Computed elastic constant C33, maximum zone-centre phonon frequency without LO shift and longitudinal speed of sound of crystals of two elements

The table lists elastic constant C33, maximum zone-centre phonon frequency without LO shift and longitudinal speed of sound for 10 crystals of two elements. All values were calculated with SevenNet-l3i5 in SevenNet.

```
crystal            C33 (GPa)  max. phonon at Γ, no LO shift (cm⁻¹)  longitudinal speed of sound (km/s)
CdTe (wurtzite)         60.3                                 132.7                                 3.1
CdS (wurtzite)          83.9                                 272.6                                 4.0
Th5Sn3 (P6_3/mcm)       94.5                                 131.8                                 3.0
La2O3 (P-3m1)          127.4                                 429.6                                 4.9
ZnO (P6_3mc)           213.9                                 527.9                                 5.9
NbV3 (P4/mmm)          254.1                                 232.4                                 5.8
CuRh (WC type)         302.9                                 245.8                                 5.2
AlCo2 (P-3m1)          355.5                                 335.9                                 6.7
CoRh (WC type)         366.8                                 314.6                                 5.1
IrRu5 (R32)            492.1                                 222.7                                 5.7
```

Crystals with a higher elastic constant C33 mostly have a higher longitudinal speed of sound as well. CoRh and ZnO go against the tendency. The elastic constant C33 is higher for CoRh, at 366.8 GPa against 213.9 GPa. Its longitudinal speed of sound is still lower, at 5.1 km/s against 5.9 km/s. IrRu5 and AlCo2 form one more exception. IrRu5 has the higher elastic constant C33 of the two, 492.1 GPa against 355.5 GPa. Its longitudinal speed of sound is lower all the same, 5.7 km/s against 6.7 km/s. The elastic constant C33 ranges from 60.3 GPa for CdTe to 492.1 GPa for IrRu5.